For 18 films with (100) faces, the electron affinity and ionisation energy were calculated with rSCAN in VASP 6.6.1. The results are given below. Geometries come from a prior relaxation with r2SCAN.

```
crystal          crystal structure    film  electron affinity (eV)  ionisation energy (eV)
GeO2(100)                   rutile  11.1 Å                   6.101                    8.86
TiGeO4(100)                P-42_1m   9.1 Å                   5.852                    8.32
HfSnO4(100)                   Cmmm  10.1 Å                   6.016                    7.60
HfO2(100)                   Pca2_1  10.4 Å                   2.843                    7.49
LaTaSiGeO8(100)              I-4m2  10.4 Å                   4.207                    7.22
BSbO4(100)                     I-4   9.6 Å                   3.842                    6.97
ZrSO(100)                   P4/nmm   3.6 Å                   4.386                    6.75
GaB2N3(100)                   Imm2   6.8 Å                   3.598                    6.00
Zn3TeSeS(100)                 Imm2   8.1 Å                   3.619                    5.60
RhP2(100)                   P2_1/c  10.6 Å                   5.318                    5.45
Mg5Te3Se2(100)                C2/m  18.3 Å                   3.793                    5.41
Ga5As3P2(100)                 Imm2   7.9 Å                   4.036                    5.41
Sc2GeTe4(100)                I-4m2   5.8 Å                   4.203                    5.14
AlIn2Sb3(100)                I-4m2   4.5 Å                   3.803                    5.12
Al2PN(100)                   P-4m2  16.0 Å                   4.057                    5.06
SrAgSF(100)                 P4/nmm   8.1 Å                   2.786                    4.03
Sc5InN6(100)                  C2/m   6.8 Å                   2.763                    3.95
BaCdAsF(100)                P4/nmm   4.4 Å                   2.747                    3.79
```

- The largest and smallest values of electron affinity are found for GeO2(100) (6.101 eV) and BaCdAsF(100) (2.747 eV) respectively.
- Crystals with a larger electron affinity tend to have a higher ionisation energy as well, though not without exception.
- Sc2GeTe4(100) is an exception to this: its electron affinity is larger than that of HfO2(100) (4.203 eV against 2.843 eV), yet its ionisation energy is lower (5.14 eV against 7.49 eV).
- A further case concerns Al2PN(100) and GaB2N3(100). Here Al2PN(100) has the larger electron affinity, 4.057 eV against 3.598 eV for GaB2N3(100), and its ionisation energy (5.06 eV) is still lower than that of GaB2N3(100) (6.00 eV).
- Splitting the table, the 4 crystals that contain germanium give a mean electron affinity of 5.091 eV and the others a mean of 3.829 eV.